## Crystals of space group P6_3/mmc that contain oxygen: effective electron mass, mean nearest-neighbour distance and density

Calculations with PBE in Quantum ESPRESSO 7.5 supplied the effective electron mass, mean nearest-neighbour distance and density shown for the 11 crystals of space group P6_3/mmc that contain oxygen in this table. No calculation lies behind the mean atomic mass, which is determined by the composition given in the formula.

| crystal | electron mass (mₑ) | mean atomic mass (u) | mean nearest-neighbour distance (Å) | density (g/cm³) |
|---|---|---|---|---|
| SiO2 | 0.59 | 20.0 | 1.6161 | 1.92 |
| GaAgO2 | 0.31 | 52.4 | 2.0491 | 6.95 |
| YScO3 | 0.93 | 36.4 | 2.1141 | 4.41 |
| LaScO3 | 1.03 | 46.4 | 2.1427 | 5.04 |
| ScInO3 | 0.30 | 41.6 | 2.1011 | 5.25 |
| GaInO3 | 0.18 | 46.5 | 2.0146 | 6.47 |
| Cs3ClO | 0.40 | 90.0 | 3.0394 | 3.88 |
| Zn2GaInO5 | 0.18 | 43.9 | 1.9991 | 5.99 |
| LiO | 0.89 | 11.5 | 1.8099 | 2.29 |
| GaCuO2 | 0.46 | 41.3 | 1.9060 | 6.04 |
| Cs3IO | 0.34 | 108.3 | 3.1096 | 4.12 |

Of the crystals in the table, Cs3IO has the largest mean nearest-neighbour distance, at 3.1096 Å, and SiO2 has the smallest, at 1.6161 Å. On the whole, the mean atomic mass follows the mean nearest-neighbour distance. Where the mean nearest-neighbour distance is larger, the mean atomic mass is usually higher too.

Not every pair follows it, however. For YScO3 the mean nearest-neighbour distance is 2.1141 Å and for GaInO3 it is 2.0146 Å, so YScO3 has the larger mean nearest-neighbour distance, but its mean atomic mass of 36.4 u is lower than the 46.5 u found for GaInO3. The same pattern is broken again by LaScO3 and GaAgO2. Here LaScO3 shows the larger mean nearest-neighbour distance (2.1427 Å, while GaAgO2 has 2.0491 Å), and still the mean atomic mass of LaScO3, 46.4 u, is lower than the 52.4 u of GaAgO2.